Ionisation energy, electron affinity and minimum direct gap of films that contain potassium

Listed below are 7 films that contain potassium together with their ionisation energy, electron affinity and minimum direct gap. The values come from LAK calculations performed in VASP. The crystal structures used here had previously been relaxed with PBE.

| crystal | crystal structure | film | ionisation energy (eV) | electron affinity (eV) | minimum direct gap (eV) |
|---|---|---|---|---|---|
| K4ZnP2(11-20) | R-3m | 11.3 Å | 2.8 | 2.031 | 0.797 |
| K2TaAgS4(010) | Fddd | 6.8 Å | 5.2 | 2.420 | 2.838 |
| KNaCl2(110) | – | 8 Å, K at the surface | 6.0 | 0.856 | 5.132 |
| KI(001) | rock salt | 18.0 Å | 6.0 | 1.620 | 4.393 |
| KSeClO3(001) | – | 7 Å, Se at the surface | 6.0 | 4.430 | 1.617 |
| KBr(001) | rock salt | 16.8 Å | 6.1 | 1.408 | 4.668 |
| KClO4(001) | – | 7 Å, O at the surface | 7.9 | 1.746 | 6.184 |

The largest minimum direct gap in the table belongs to KClO4(001) (6.184 eV), and the smallest to K4ZnP2(11-20) (0.797 eV). The ionisation energies and minimum direct gaps broadly follow each other: where the ionisation energy is higher, the minimum direct gap is mostly larger too.

KSeClO3(001) and K2TaAgS4(010) run counter to this tendency. KSeClO3(001) has the higher ionisation energy of the two, 6.0 eV against 5.2 eV, but a smaller minimum direct gap, 1.617 eV against 2.838 eV. KSeClO3(001) and KBr(001) have nearly the same ionisation energy (6.0 eV and 6.1 eV) but clearly different minimum direct gaps (1.617 eV and 4.668 eV).